Table of density and linear thermal expansion coefficient at 300 K for crystals that contain magnesium

Calculations with PET-OMAD-S in UPET 0.3.1 supply the density and linear thermal expansion coefficient at 300 K of the 14 crystals that contain magnesium shown below.

| crystal | structure | density (g/cm³) | linear thermal expansion at 300 K (×10⁻⁶/K) |
|---|---|---|---|
| MgZnAg2 | Heusler | 7.8 | 23.3 |
| Y3Mg2Tl | P-3m1 | 5.5 | 15.6 |
| MgTe2 | Pa-3 | 5.4 | 15.4 |
| Ba2Mg4Sb3As | Cm | 4.4 | 14.1 |
| SrCaMg4Sb4 | C2/m | 4.1 | 14.9 |
| Mg8Ge3Pb | Pm-3m | 3.8 | 18.1 |
| MgZnSeS | P3m1 | 3.7 | 6.8 |
| Mg6SbAs3 | Cm | 3.7 | 21.8 |
| MgZn3S4 | P-43m | 3.6 | 5.9 |
| LiMgSb | half-Heusler | 3.5 | 16.3 |
| MgSiS3 | R-3 | 2.8 | 9.9 |
| Mg3ZnS4 | P-43m | 2.5 | 4.9 |
| LiMg7 | P-6m2 | 1.7 | 26.8 |
| Na5Mg | P-62m | 1.2 | 47.1 |

The linear thermal expansion coefficient at 300 K and the density do not appear to be related in any systematic way here. The highest density in the table belongs to MgZnAg2 (7.8 g/cm³). The lowest is that of Na5Mg (1.2 g/cm³).